Table of densities of states near the Fermi level for crystals of space group P3m1

We calculated the densities of states near the Fermi level of 12 crystals of space group P3m1 with LDA in GPAW with local orbitals, and the table summarizes the results. Structural relaxation was done beforehand with rev-vdW-DF2. No calculation was needed for the mean atomic mass, since it follows from the formula.

```
crystal      DOS within 0.2 eV of the Fermi level (states/eV per atom)  mean atomic mass (u)
Si3Ge2Sn2C3                                                       0.16                  50.3
Si3Ge2PbC2                                                        0.19                  57.6
ScGe2SbO5                                                         0.24                  43.6
ScGe2BiO5                                                         0.25                  53.2
Si2Ge2SnC                                                         0.27                  55.4
ScGe2AsO5                                                         0.30                  38.3
WSnTe3Se                                                          0.39                 127.4
Ge2SnPb2C                                                         0.40                 115.1
PtTeS                                                             0.41                 118.2
VGe2SbTe5                                                         0.45                 106.2
NbWTeSe3                                                          0.51                 106.9
HfReTe4                                                           0.67                 145.8
```

Crystals with a higher mean atomic mass mostly have a higher density of states near the Fermi level as well, though this is a tendency and not a strict rule. The trend does not hold for Si3Ge2PbC2 and ScGe2AsO5. The mean atomic mass is 57.6 u for Si3Ge2PbC2 and 38.3 u for ScGe2AsO5, while the density of states near the Fermi level is 0.19 states/eV per atom and 0.30 states/eV per atom respectively, so the density of states near the Fermi level of Si3Ge2PbC2 is lower.

WSnTe3Se and VGe2SbTe5 do not follow the tendency either. Although the mean atomic mass of WSnTe3Se is higher (127.4 u versus 106.2 u), WSnTe3Se has a density of states near the Fermi level that is lower than that of VGe2SbTe5, 0.39 states/eV per atom versus 0.45 states/eV per atom. For ScGe2AsO5 0.30 states/eV per atom, ScGe2SbO5 0.24 states/eV per atom, ScGe2BiO5 0.25 states/eV per atom, where one element moves down its group and the rest is unchanged, the density of states near the Fermi level neither increases nor decreases consistently.